# Summary of elastic constant C13 and elastic constant C11 across crystals of three elements

Below are elastic constant C13 and elastic constant C11 of 10 crystals of three elements. All values come from r2SCAN+rVV10 calculations run in the unnamed code.

| crystal | C13 (GPa) | C11 (GPa) |
|---|---|---|
| VCrTe4 (P-3m1) | 25.7 | 50.3 |
| Al3NiPt (P3m1) | 94.0 | 258.9 |
| In2SeS (P-3m1) | 13.3 | 75.3 |
| InAgSe2 (I-42d) | 49.4 | 64.8 |
| Ge2SeS (R-3m) | 43.9 | 133.0 |
| Cd2AsI (P3m1) | 11.1 | 63.6 |
| FeH2O2 (P-3m1) | 31.2 | 136.9 |
| PtSeO (P3m1) | 54.3 | 248.3 |
| CsAgO (I4/mmm) | 15.3 | 43.0 |
| SrBi2O6 (P-31m) | 52.7 | 186.7 |

Of all entries, Al3NiPt has the highest elastic constant C11 at 258.9 GPa, while CsAgO has the lowest at 43.0 GPa. Where the elastic constant C11 is higher, the elastic constant C13 is higher in most cases. Not every pair follows this. For In2SeS the elastic constant C11 is 75.3 GPa, for VCrTe4 it is 50.3 GPa, yet the elastic constant C13 of In2SeS, at 13.3 GPa, is lower than the 25.7 GPa of VCrTe4. A similar elastic constant C11 does not ensure a similar elastic constant C13: InAgSe2 and Cd2AsI have 64.8 GPa and 63.6 GPa, yet 49.4 GPa and 11.1 GPa.